For this exercise we calculated the maximum zone-centre phonon frequency without LO shift and volume per atom of 14 crystals of four elements with PET-OMAD-S, using UPET, and collected the results in the table.

| crystal | max. phonon at Γ, no LO shift (cm⁻¹) | volume per atom (Å³) |
|---|---|---|
| GeSb2Te2Se2 (Imm2) | 193.31 | 28.44 |
| MgAu2SnSe4 (C2/m) | 250.01 | 23.12 |
| MgCd4Te3Se2 (Imm2) | 276.85 | 31.51 |
| GaBSbAs (Immm) | 281.38 | 18.05 |
| BaCaPI (Pmm2) | 285.98 | 44.43 |
| LiCu2AgTe2 (P-3m1) | 379.17 | 18.75 |
| WMoAs2P2 (Cm) | 427.55 | 15.62 |
| SrCaW2S6 (P4/mmm) | 482.61 | 20.66 |
| YMg2SbC (P4/mmm) | 518.59 | 19.27 |
| Y6ScGaN8 (C2/m) | 587.50 | 13.31 |
| Ti7TaSiC3 (Cm) | 677.31 | 14.40 |
| Ta2NbCN2 (Pm) | 737.87 | 11.49 |
| GaInB2N4 (I-4) | 845.00 | 8.92 |
| CaMgW2O8 (I-4) | 892.50 | 11.81 |

No crystal in the table exceeds BaCaPI in volume per atom (44.43 Å³), and none falls below GaInB2N4 (8.92 Å³). In most cases, the crystal with the larger volume per atom has the lower maximum zone-centre phonon frequency without LO shift. The tendency does not hold for BaCaPI and MgAu2SnSe4. The volume per atom of BaCaPI is larger, 44.43 Å³ against 23.12 Å³, but its maximum zone-centre phonon frequency without LO shift, 285.98 cm⁻¹, is higher than that of MgAu2SnSe4, 250.01 cm⁻¹. Among the crystals that contain nitrogen, 3 in number, the volume per atom averages 11.24 Å³. The other crystals average 22.37 Å³.